Point defects in crystals that contain strontium: calculated density of states near the Fermi level and distance to the site's neighbours

The density of states near the Fermi level and distance to the site's neighbours of 12 point defects in crystals that contain strontium were calculated with PBEsol, using the unnamed code, and are collected in the table.

\begin{tabular}{lrrrr}
\hline
crystal & crystal structure & defect & DOS within 0.4 eV of the Fermi level (states/eV per atom) & mean distance to neighbours (Å) \\
\hline
SrNiCuAs2 & I-4m2 & Ge-doped, cell of 25 atoms & 0.40 & 2.38 \\
SrCu5 & P6/mmm & 16.7\% Zr & 0.47 & 3.06 \\
SrRuO3 & Imma & N-doped, cell of 30 atoms & 0.48 & 1.79 \\
Sr3Fe2Cl2O5 & I4/mmm & 25\% Te & 0.33 & 3.17 \\
SrHfP2 & R-3m & Y-doped, cell of 28 atoms & 0.17 & 2.86 \\
SrCaZr2Al8 & R3m & Ti-doped, cell of 48 atoms & 0.49 & 3.16 \\
Sr2AlMoO6 & Fm-3m & Ta-doped, cell of 40 atoms & 0.31 & 1.97 \\
BaSrTa2O6 & P4/mmm & F-doped, cell of 40 atoms & 0.26 & 2.13 \\
SrGa2Au2 & Cmme & Ge-doped, cell of 30 atoms & 0.42 & 2.60 \\
SrNiO2 & Cmcm & 12.5\% Fe & 0.38 & 1.84 \\
Ba3SrCo4O12 & Pm & 12.5\% Fe & 0.40 & 1.85 \\
SrRuP2O8 & C2/m & Ge-doped, cell of 36 atoms & 0.23 & 1.76 \\
\hline
\end{tabular}

The density of states near the Fermi level ranges from 0.17 states/eV per atom for Y-doped SrHfP2 to 0.49 states/eV per atom for Ti-doped SrCaZr2Al8. In this set, density of states near the Fermi level and distance to the site's neighbours do not appear to be related in any clear way.